# Hafnium-doped crystals that contain silicon, computed gap between filled and empty levels and change in volume per atom

This table covers 11 hafnium-doped crystals that contain silicon. The columns give gap between filled and empty levels and change in volume per atom, calculated with PBEsol in VASP 6.6.1.

\begin{tabular}{lrrrr}
\hline
crystal & crystal structure & defect & gap between filled and empty levels (eV) & change in volume (\%) \\
\hline
VCoSi & I-4m2 & Hf-doped, −1\% biaxial strain in the (001) plane, cell of 24 atoms & 0.00 & 1.66 \\
Sc2Si2O7 & C2/m & Hf-doped, cell of 33 atoms & 0.00 & 1.07 \\
Y2Si2O7 & C2/m & Hf-doped, cell of 33 atoms & 0.00 & -1.69 \\
Zr3SiO8 & P-43m & Hf-doped, cell of 48 atoms & 3.96 & 1.71 \\
SiO2 & P4\_2/mnm & Hf-doped, cell of 24 atoms & 3.88 & 7.58 \\
Si3N4 & I-43d & Hf-doped, cell of 28 atoms & 3.41 & 4.02 \\
Si3Bi2O9 & P6\_3/m & Hf-doped, cell of 28 atoms & 0.45 & 0.04 \\
ZrSiC2 & R3m & Hf-doped, cell of 28 atoms & 1.11 & -0.22 \\
ZrSiS & P4/nmm & Hf-doped, −2.4\% biaxial strain in the (001) plane, cell of 24 atoms & 0.00 & -0.24 \\
Si5GeN8 & I-4 & Hf-doped, cell of 28 atoms & 3.17 & 4.01 \\
ScNbSi2O8 & I-4m2 & Hf-doped, cell of 48 atoms & 0.00 & 1.02 \\
\hline
\end{tabular}

Where the gap between filled and empty levels is larger, the change in volume per atom is mostly larger too. Hf-doped ZrSiC2 and Hf-doped VCoSi break the trend. The gap between filled and empty levels is larger for Hf-doped ZrSiC2 (1.11 eV) than for Hf-doped VCoSi (0.00 eV). The change in volume per atom is smaller for Hf-doped ZrSiC2 (-0.22 %) than for Hf-doped VCoSi (1.66 %).